## Lattice parameter a and Fermi velocity of crystals of space group P4/mmm that contain silicon from calculation

Here you find 12 crystals of space group P4/mmm that contain silicon with their lattice parameter a and Fermi velocity, each calculated with PBE in GPAW.

```
crystal,a (Å),mean Fermi velocity (×10⁵ m/s)
LuIn2Si,4.267,7.37
TiPdSi2,4.020,4.33
TiNiSi2,3.815,4.15
CaLi2Si,3.562,3.69
HfVSiC,3.523,2.94
HfNbSiC,3.514,4.87
HfTaSiC,3.476,5.75
Nb2SiN,3.391,5.43
W2SiN,3.339,4.24
HfWSi2,3.143,3.83
Pd2SiGe,2.991,6.10
CoIrSi2,2.902,3.08
```

In this table the lattice parameter a does not follow the Fermi velocity in any clear way. Of all entries, LuIn2Si shows the highest Fermi velocity (7.37 ×10⁵ m/s) and HfVSiC the lowest (2.94 ×10⁵ m/s).